## Calculated lattice parameter a and minimum optical phonon frequency of crystals of space group P-4m2

The table lists the lattice parameter a and minimum optical phonon frequency of 6 crystals of space group P-4m2. All values were calculated with SevenNet-0+D3(BJ) in SevenNet.

| crystal | a (Å) | min. optical phonon at Γ (cm⁻¹) |
|---|---|---|
| GaBSb2 | 3.853 | 79 |
| ZrHfO4 | 3.598 | 64 |
| Al4Sb3P | 4.190 | 50 |
| Al4BiSb3 | 4.377 | 45 |
| Ga4Sb3P | 4.167 | 42 |
| In4Sb3P | 4.476 | 34 |

GaBSb2 has the highest minimum optical phonon frequency of the table, 79 cm⁻¹. In4Sb3P has the lowest, 34 cm⁻¹. The minimum optical phonon frequency and the lattice parameter a tend to move in opposite directions. This holds for most entries. An exception appears with GaBSb2 and ZrHfO4. With 79 cm⁻¹, GaBSb2 has the higher minimum optical phonon frequency, while ZrHfO4 has 64 cm⁻¹. The lattice parameter a of GaBSb2, 3.853 Å, is larger than the 3.598 Å of ZrHfO4. The 3 crystals that contain phosphorus have a mean minimum optical phonon frequency of 42 cm⁻¹. The others have a mean of 63 cm⁻¹. The minimum optical phonon frequency decreases at every step of the series Al4Sb3P 50 cm⁻¹, Ga4Sb3P 42 cm⁻¹, In4Sb3P 34 cm⁻¹. Only one element is replaced, each time by the next one down its group.